Crystals of three elements: calculated effective hole mass and volume per atom

I ran PBE+D3(BJ) calculations in VASP 6.6.1 for 11 crystals of three elements, and the table gives the effective hole mass and volume per atom that came out of them.

```
crystal                   hole mass (mₑ)  volume per atom (Å³)
AlGaO3 (R3c)                        1.53                   9.2
Mg3H4O5 (P-3m1)                     1.23                   8.2
Li4I3Cl (P3m1)                      1.10                  27.6
ZrSnS4 (P3m1)                       0.81                  22.4
Sn3Se2S4 (P-1)                      0.71                  23.6
KMgH3 (cubic perovskite)            0.69                  12.4
W3MoS8 (Imm2)                       0.66                  17.4
MgTeO (R3)                          0.58                  16.8
W2Te3Se (P-6m2)                     0.56                  23.1
Hf5Se4S6 (Cm)                       0.55                  22.7
ZnSnO2 (Cm)                         0.36                  16.3
```

The effective hole mass ranges from 0.36 mₑ for ZnSnO2 to 1.53 mₑ for AlGaO3. In this table I see no clear relation between the volume per atom and the effective hole mass.